Crystals of four elements: calculated minimum direct gap, density and mean nearest-neighbour distance

The table below summarises the minimum direct gap, density and mean nearest-neighbour distance of 14 crystals of four elements. All values were obtained from PBEsol calculations performed in VASP.

```
crystal      structure  minimum direct gap (eV)  density (g/cm³)  mean nearest-neighbour distance (Å)
K2CaZnF6        P4/mmm                    5.670              3.2                               2.2274
Zr2HfTiO8        I-42m                    3.543              6.9                               1.9786
Ba3SrNb2O9    P6_3/mmc                    3.433              5.6                               2.1524
CsLiTa2O6         Pmm2                    3.427              5.5                               1.9789
Hf2TiGeO8        P-42m                    2.875              8.3                               1.8828
Na2TaNbO6         P4/m                    2.262              5.8                               2.0835
MgZn2CdS4        I-42m                    2.003              3.9                               2.3710
Mg3TeSeS          Imm2                    1.993              3.2                               2.5593
LiHf2GaO6         Pmm2                    1.933              6.6                               1.9869
MgZnBeTe3         P3m1                    1.770              4.8                               2.5571
GeSnCO             R3m                    1.558              6.2                               2.0741
YZnPO             R-3m                    1.262              5.2                               2.2946
Al5B2Sb2As5        R3m                    0.795              4.3                               2.3522
AlGa2InSb4          Pm                    0.176              5.3                               2.6721
```

A higher density is, for the most part, accompanied by a smaller mean nearest-neighbour distance. Comparing AlGa2InSb4 with K2CaZnF6 illustrates a departure from the trend. With a density of 5.3 g/cm³ against 3.2 g/cm³, AlGa2InSb4 might be expected to follow the pattern, yet its mean nearest-neighbour distance of 2.6721 Å is larger than the 2.2274 Å found for K2CaZnF6. Averaged over the 3 crystals that contain hafnium, the density is 7.3 g/cm³. For the other crystals the mean is 4.8 g/cm³.